# Computed formation energy and band gap of crystals of space group Imm2

Listed below are 7 crystals of space group Imm2 together with their formation energy and band gap. The values come from PBEsol calculations performed in GPAW. The mean atomic mass column follows from the formula of each crystal and is included for reference.

| crystal | formation energy (eV/atom) | band gap (eV) | mean atomic mass (u) |
|---|---|---|---|
| Si5Ge4C | 0.144 | 0.00 | 44.3 |
| HfTiSiGeO8 | -2.691 | 1.41 | 37.9 |
| GaSb2As3 | 0.003 | 0.00 | 89.7 |
| In4Cu4Se5S3 | -0.447 | 0.00 | 75.3 |
| Zn3SeS2 | -0.770 | 1.70 | 56.5 |
| HfSi2PbO8 | -2.292 | 1.45 | 47.5 |
| Sn2Pb4Bi2O13 | -1.282 | 0.94 | 80.6 |

Of the crystals in the table, 3 contain oxygen. Their mean band gap is 1.27 eV, while that of the rest is 0.42 eV. In general, the formation energy falls as the band gap rises, though not in every case. Zn3SeS2 and HfTiSiGeO8 run counter to this tendency. Zn3SeS2 has the larger band gap of the two, 1.70 eV against 1.41 eV, but a higher formation energy, -0.770 eV/atom against -2.691 eV/atom.